### A table of maximum atomic spin moment and maximum gap near the Fermi level for arsenic-doped crystals

Collected here are the maximum atomic spin moment and maximum gap near the Fermi level of 6 arsenic-doped crystals, as obtained from r2SCAN+D3(BJ)-ATM calculations in the unnamed plane-wave code. Structural relaxation had already been done with r2SCAN, and the calculations use those structures.

```
crystal     crystal structure                      defect  max. spin moment of an atom (μB)  max. gap near the Fermi level (eV)
Mg2GaCuSe4              I-42m  As-doped, cell of 40 atoms                             0.251                                1.22
Zn2CdS3                 I-4m2  As-doped, cell of 30 atoms                             0.253                                1.24
SrRuP2O8                 C2/m  As-doped, cell of 36 atoms                             1.254                                0.94
AlAgTe2                 I-42d  As-doped, cell of 32 atoms                             0.221                                1.50
ZnWO4                    P2/c  As-doped, cell of 24 atoms                             0.354                                1.14
Mg2Cd3Se4S               Imm2  As-doped, cell of 30 atoms                             0.419                                0.98
```

A tendency can be seen for the maximum atomic spin moment to be smaller in crystals whose maximum gap near the Fermi level is larger. Against this trend, As-doped Zn2CdS3 has a larger maximum gap near the Fermi level than As-doped Mg2GaCuSe4 (1.24 eV and 1.22 eV), but a maximum atomic spin moment that is larger, 0.253 μB as opposed to 0.251 μB. Among these crystals, the largest maximum gap near the Fermi level belongs to As-doped AlAgTe2 (1.50 eV) and the smallest maximum gap near the Fermi level to As-doped SrRuP2O8 (0.94 eV).